Aluminium vacancies in crystals that contain antimony, outward shift of the neighbours, maximum shift of a host atom and defect formation energy

The table lists outward shift of the neighbours, maximum shift of a host atom and defect formation energy for 13 aluminium vacancies in crystals that contain antimony, all calculated with PBEsol in VASP.

```
crystal       crystal structure                                                defect  mean outward shift of neighbours (Å)  max. shift of a host atom (Å)  defect formation energy (eV)
AlInSbAs                    R3m                          Al vacancy, cell of 27 atoms                                 −0.18                          0.474                           1.0
AlGaIn2Sb4                  R3m                          Al vacancy, cell of 31 atoms                                 −0.35                          0.848                           2.0
AlGa3Sb4                   Amm2                          Al vacancy, cell of 31 atoms                                 −0.37                          0.388                           2.0
Al3In3Sb5As                  Pm           Al vacancy (next to 4 Sb), cell of 23 atoms                                 −0.32                          0.738                           2.0
Al7Sb3As4                   R3m            Al vacancy (site 2 of 7), cell of 41 atoms                                 −0.38                          0.430                           2.0
AlIn2Sb3                  I-4m2                          Al vacancy, cell of 29 atoms                                 −0.37                          0.383                           2.3
Al4Sb3P                   P-43m                          Al vacancy, cell of 31 atoms                                 −0.30                          0.388                           2.3
Al3In3Sb4As2               P3m1            Al vacancy (site 2 of 3), cell of 47 atoms                                 −0.31                          0.608                           2.5
Al3GaSb4                  P-43m                          Al vacancy, cell of 31 atoms                                 −0.35                          0.370                           2.5
Al3SbAsP                   P3m1  Al vacancy (next to 3 As and 1 Sb), cell of 23 atoms                                 −0.28                          0.540                           2.9
Al4SbAs3                   P3m1            Al vacancy (site 1 of 4), cell of 31 atoms                                 −0.16                          0.178                           3.3
Al3SbAs2                   P3m1            Al vacancy (site 3 of 6), cell of 35 atoms                                 −0.11                          0.305                           3.8
Ti2AlNi2Sb                  R3m                          Al vacancy, cell of 23 atoms                                  0.05                          0.057                           4.2
```

The highest defect formation energy in the table is that of the Al vacancy in Ti2AlNi2Sb (4.2 eV), the lowest that of the Al vacancy in AlInSbAs (1.0 eV). There is a general tendency here for a larger maximum shift of a host atom to go with a lower defect formation energy. The trend fails for the Al vacancy in Al3In3Sb4As2 and the Al vacancy in AlGa3Sb4. Although the maximum shift of a host atom of the Al vacancy in Al3In3Sb4As2 is larger (0.608 Å, against 0.388 Å), its defect formation energy is higher, at 2.5 eV against 2.0 eV. For the 5 entries that contain indium, the mean defect formation energy comes to 2.0 eV, against 2.9 eV for the others. Defects are neutral. Energies refer to atoms exchanged with the pure elements.